This table covers 11 crystals of three elements. It shows the formation energy, mean nearest-neighbour distance and band gap of each. The values were computed with PBEsol+D3(BJ), using GPAW.

| crystal | formation energy (eV/atom) | mean nearest-neighbour distance (Å) | band gap (eV) |
|---|---|---|---|
| Si3SnC2 (P321) | 0.247 | 1.90 | 0.81 |
| Cu2PI (P3m1) | 0.112 | 2.28 | 0.00 |
| Al3Bi2As (P3m1) | 0.058 | 2.58 | 0.00 |
| TlCuS2 (P-4m2) | −0.306 | 2.33 | 0.00 |
| AlInP2 (P-4m2) | −0.332 | 2.40 | 1.45 |
| MgHgS2 (R3m) | −0.876 | 2.45 | 0.81 |
| MgSiN2 (R3m) | −0.991 | 1.78 | 1.60 |
| LiHF2 (R-3m) | −2.375 | 1.36 | 8.14 |
| AlHO2 (Pnnm) | −2.404 | 1.38 | 6.16 |
| RbCdF3 (cubic perovskite) | −2.445 | 2.37 | 3.00 |
| NaInF4 (R-3m) | −2.619 | 2.17 | 4.24 |

Crystals with a higher formation energy mostly have a smaller band gap. This is a tendency, not a strict rule. Si3SnC2 and TlCuS2 go against this tendency. Si3SnC2 has the higher formation energy, 0.247 eV/atom against −0.306 eV/atom. Yet its band gap is larger, 0.81 eV against 0.00 eV.